Below, 13 point defects in crystals that contain tungsten with their outward shift of the neighbours, defect formation energy and maximum shift of a host atom, each value calculated at the PET-OMAD-S level in UPET 0.3.1.

```
crystal,crystal structure,defect,mean outward shift of neighbours (Å),defect formation energy (eV),max. shift of a host atom (Å)
W2Mo,CdI2 type,"W-on-Mo antisite, cell of 27 atoms",0.002,0.0,0.00
Ti5Ru4W,P4/mmm,"Ti-on-W antisite, cell of 40 atoms",0.015,-0.1,0.03
Ti2Al12WMo,I4/mmm,"Al vacancy (next to 8 Al and 4 Ti), cell of 31 atoms",-0.013,1.8,0.03
Al10WMo,P312,"W-on-Al antisite (site 2 of 5), cell of 36 atoms",0.004,0.9,0.03
Ru6WMo,P-6m2,"Mo-on-Ru antisite (site 2 of 2), cell of 24 atoms",0.017,0.5,0.05
W3MoSi8,Cmmm,"W vacancy (site 2 of 2), cell of 35 atoms",-0.034,3.4,0.05
ReWO6,P4/mmm,"W vacancy, cell of 31 atoms",0.064,14.9,0.08
WB2,P6_3/mmc,"W vacancy, cell of 47 atoms",-0.053,1.1,0.10
NbWSi3Ge,Amm2,"Ge-on-W antisite, cell of 36 atoms",0.106,3.5,0.13
W5Ge3,P6_3/mcm,"W-on-Ge antisite, cell of 32 atoms",-0.006,0.2,0.15
Ta2W2Si5Ge3,Pm,"Ge vacancy (next to 2 Ge, 3 Si, 2 Ta and 3 W), cell of 23 atoms",-0.038,1.9,0.16
Zr2WSi2,P4/mbm,"Zr vacancy, cell of 29 atoms",-0.152,4.2,0.27
TiWO4,P-42_1m,"W vacancy, cell of 23 atoms",0.153,1.3,0.33
```

Sorted by defect formation energy, the outward shift of the neighbours values are scattered without a clear pattern.

For the defects: neutral charge state, with the pure elements as the reservoir for exchanged atoms.